## Band gap and formation energy: values for crystals that contain mercury

Calculations with r2SCAN in VASP 6.6.1 supplied the band gap and formation energy shown below for 14 crystals that contain mercury. The column of mean atomic mass is fixed by the formula of each crystal and is not a computed result.

| crystal | band gap (eV) | mean atomic mass (u) | formation energy (eV/atom) |
|---|---|---|---|
| Cs2HgO2 (I4/mmm) | 2.5 | 100 | -1.16 |
| Ca2HgB2O6 (R-3m) | 1.7 | 36 | -2.44 |
| Al2Hg3S6 (R3) | 1.5 | 77 | -0.66 |
| MgCd2Hg3S6 (Cm) | 0.8 | 87 | -0.63 |
| Cd2HgSeS2 (Imm2) | 0.7 | 95 | -0.59 |
| Mg4Hg2TeSe5 (P3m1) | 0.2 | 85 | -1.01 |
| Hg5TeSeS3 (Imm2) | 0.0 | 131 | -0.19 |
| MgHg3O4 (Pmmm) | 0.0 | 86 | -0.85 |
| ZnHgSeS (P4/mmm) | 0.0 | 94 | -0.26 |
| Li3Hg (Fm-3m) | 0.0 | 55 | -0.30 |
| Hg3P2 (Ia-3) | 0.0 | 133 | 0.22 |
| HgTe (wurtzite) | 0.0 | 164 | -0.19 |
| Ag2HgSnTe2S2 (Fmm2) | 0.0 | 107 | -0.21 |
| NaHg (Cmcm) | 0.0 | 112 | -0.27 |

A larger band gap generally goes with a lower formation energy in this table, with some exceptions. One exception is Cd2HgSeS2: its band gap of 0.7 eV is larger than the 0.0 eV of MgHg3O4, but its formation energy, -0.59 eV/atom, is higher than that of MgHg3O4, -0.85 eV/atom. Splitting the table gives a mean formation energy of -1.48 eV/atom for the 3 crystals that contain oxygen and of -0.37 eV/atom for all others.